The table lists the ionisation energy, electron affinity and minimum direct gap of 7 films that contain phosphorus, calculated with RPBE in Quantum ESPRESSO 7.5. Structural relaxation was done separately, with PBE.

```
crystal          crystal structure    film  ionisation energy (eV)  electron affinity (eV)  minimum direct gap (eV)
LiMgP(10-10)                 P-62m  11.3 Å                   3.676                    2.96                      0.9
In3SbAsP(100)                 Imm2  11.1 Å                   4.569                    4.08                      0.5
Ga2SbP(110)                 Pmn2_1  10.7 Å                   4.759                    3.80                      1.0
InBP2(11-20)                   R3m   7.4 Å                   4.905                    4.27                      0.8
Mg2PCl(11-20)                 P3m1  11.9 Å                   4.930                    3.21                      1.7
Al2GaAs2P(100)               I-4m2   8.0 Å                   5.220                    4.04                      1.6
Al5As3P2(11-20)                R3m   8.0 Å                   5.432                    4.15                      1.5
```

In most cases, the crystal with the larger minimum direct gap also has the higher ionisation energy. This does not hold for Mg2PCl(11-20) and Al5As3P2(11-20). The minimum direct gap of Mg2PCl(11-20), 1.7 eV, exceeds the 1.5 eV of Al5As3P2(11-20), but the ionisation energy of Mg2PCl(11-20) is lower: 4.930 eV against 5.432 eV. Mg2PCl(11-20) has the largest minimum direct gap in the table, 1.7 eV, and In3SbAsP(100) the smallest, 0.5 eV.